**Maximum atomic spin moment and surface energy for a set of films with (10-11) faces**

This table collects maximum atomic spin moment and surface energy for 6 films with (10-11) faces, each calculated with PBEsol in the unnamed code.

| crystal | crystal structure | film | max. spin moment of an atom (μB) | surface energy (J/m²) |
|---|---|---|---|---|
| CrB2(10-11) | P6/mmm | 5.8 Å | 0.00 | 1.71 |
| Ni3Au2(10-11) | R-3m | 9.4 Å | 0.77 | 1.51 |
| Co2Ni2Cu(10-11) | R-3m | 8.5 Å | 1.81 | 2.68 |
| Fe2O3(10-11) | R-3c | 5.8 Å | 2.09 | 1.68 |
| Mn2ZnO6(10-11) | P-31m | 11.9 Å | 2.11 | 0.46 |
| CoAs2O6(10-11) | P-31m | 6.1 Å | 2.46 | 0.92 |

As a rule, the entries with a higher surface energy are those with a smaller maximum atomic spin moment. The trend does not hold for Co2Ni2Cu(10-11) and CrB2(10-11). Although the surface energy of Co2Ni2Cu(10-11) is higher (2.68 J/m² versus 1.71 J/m²), its maximum atomic spin moment is larger (1.81 μB versus 0.00 μB). The largest maximum atomic spin moment in the table belongs to CoAs2O6(10-11), at 2.46 μB, and the smallest to CrB2(10-11), at 0.00 μB.